The table lists the degree of spin polarisation near the Fermi level and maximum atomic spin moment of 8 crystals that contain ruthenium, calculated with WC in SIESTA 5.4.2. The geometries were taken from a prior relaxation with r2SCAN.

```
crystal    structure  degree of spin polarisation (%)  max. spin moment of an atom (μB)
Ba2NbRuO6     P4/mmm                             15.3                               0.7
SrRuO3        I4/mcm                             24.1                               1.2
Ba2RuSnO6     P4/mmm                             43.8                               1.3
La2AlRuO6        R-3                             84.6                               0.7
ZrRuPb2O6      Fm-3m                             85.2                               1.3
AlRuBi2O6        R-3                             86.0                               0.7
Sc2AlRuO6        R-3                             96.3                               0.7
AlIn2RuO6        R-3                             96.5                               0.8
```

AlIn2RuO6 has the highest degree of spin polarisation near the Fermi level in the table, 96.5 %. The lowest is that of Ba2NbRuO6, 15.3 %. Within this set, the maximum atomic spin moment gives no useful indication of the degree of spin polarisation near the Fermi level.